This page collects 8 crystals of two elements together with their density, volume per atom and bulk modulus, which we calculated with AFQMC using the unnamed code with VASP 6.6.1.

| crystal | structure | density (g/cm³) | volume per atom (Å³) | bulk modulus (GPa) |
|---|---|---|---|---|
| MgS | rock salt | 2.683 | 17.4 | 83 |
| MgO | zinc blende | 2.800 | 12.0 | 132 |
| BeO | zinc blende | 2.991 | 6.9 | 225 |
| MgO | rock salt | 3.589 | 9.3 | 160 |
| MgSe | rock salt | 4.240 | 20.2 | 70 |
| MgTe | rock salt | 4.852 | 26.0 | 53 |
| GaSb | zinc blende | 5.656 | 28.1 | 71 |
| CdF2 | fluorite | 6.431 | 12.9 | 129 |

There is a general tendency for the bulk modulus to be lower in crystals whose volume per atom is larger, with some exceptions. The tendency does not hold for GaSb and MgSe. Although the volume per atom of GaSb is larger (28.1 Å³ against 20.2 Å³), its bulk modulus is higher than that of MgSe (71 GPa against 70 GPa). Averaged over the 3 crystals that contain oxygen, the bulk modulus is 172 GPa, compared with 81 GPa for the rest.